This entry lists 6 crystals of four elements together with their mean nearest-neighbour distance, density and Debye temperature, which I obtained from PET-OMat-S calculations in UPET.

```
crystal     structure  mean nearest-neighbour distance (Å)  density (g/cm³)  elastic Debye temperature (K)
Ti2PdIrSi4         Pm                               2.4451             7.17                            321
ZnHg8Te6S3       P31m                               2.6839             7.15                            146
MgCdHgO3       Cmc2_1                               2.0820             6.77                            236
Cd2Hg2SeS3       P3m1                               2.5947             6.05                            181
BeCu2SnSe4       Aem2                               2.3340             5.31                            242
Al2GaTe2S2         Pm                               2.4495             3.97                            209
```

The highest Debye temperature here belongs to Ti2PdIrSi4, at 321 K. At the other end is ZnHg8Te6S3, with 146 K. Crystals with a larger mean nearest-neighbour distance mostly have a lower Debye temperature, though not without exceptions. Ti2PdIrSi4 does not fit this: its mean nearest-neighbour distance is larger than that of MgCdHgO3 (2.4451 Å against 2.0820 Å), yet its Debye temperature is higher (321 K against 236 K).